# Crystals that contain sulfur: mean nearest-neighbour distance, longitudinal speed of sound, Debye temperature and effective hole mass

Here we collect 10 crystals that contain sulfur. For each one the table gives the mean nearest-neighbour distance, longitudinal speed of sound, Debye temperature and effective hole mass, calculated with PBEsol using VASP 6.6.1.

```
crystal,structure,mean nearest-neighbour distance (Å),longitudinal speed of sound (km/s),elastic Debye temperature (K),hole mass (mₑ)
Sr2MgS3,P-3m1,2.824,5.455,358.31,0.5
GeSnS2,Pm,2.494,4.007,273.83,0.2
ZnCd2Hg2S5,Imm2,2.474,3.879,208.06,0.2
Lu2ZnS4,spinel,2.441,4.530,280.35,0.4
Zn4TeSeS2,P3m1,2.386,4.563,284.50,0.3
AlInS2,Pmn2_1,2.354,3.931,280.55,0.5
ZnInCdCuS4,I-4,2.346,4.764,281.42,0.3
Al2SeS2,Imm2,2.306,4.548,311.12,0.8
Ga2S3,Cc,2.246,4.347,311.81,0.7
Be2HgS3,P3m1,2.146,5.074,354.28,0.5
```

The highest Debye temperature in the table belongs to Sr2MgS3 (358.31 K). The lowest Debye temperature belongs to ZnCd2Hg2S5 (208.06 K). If you compare pairs of crystals, the one with the higher longitudinal speed of sound mostly also has the higher Debye temperature. The tendency does not hold for ZnInCdCuS4 and Ga2S3. The longitudinal speed of sound of ZnInCdCuS4 is 4.764 km/s and that of Ga2S3 is 4.347 km/s, but the Debye temperature of ZnInCdCuS4 (281.42 K) is lower than that of Ga2S3 (311.81 K). Averaged over the 4 crystals that contain zinc, the Debye temperature is 263.58 K, compared with 314.98 K for the rest. ZnCd2Hg2S5 and AlInS2 almost match in longitudinal speed of sound, at 3.879 km/s and 3.931 km/s, but differ clearly in Debye temperature, at 208.06 K and 280.55 K.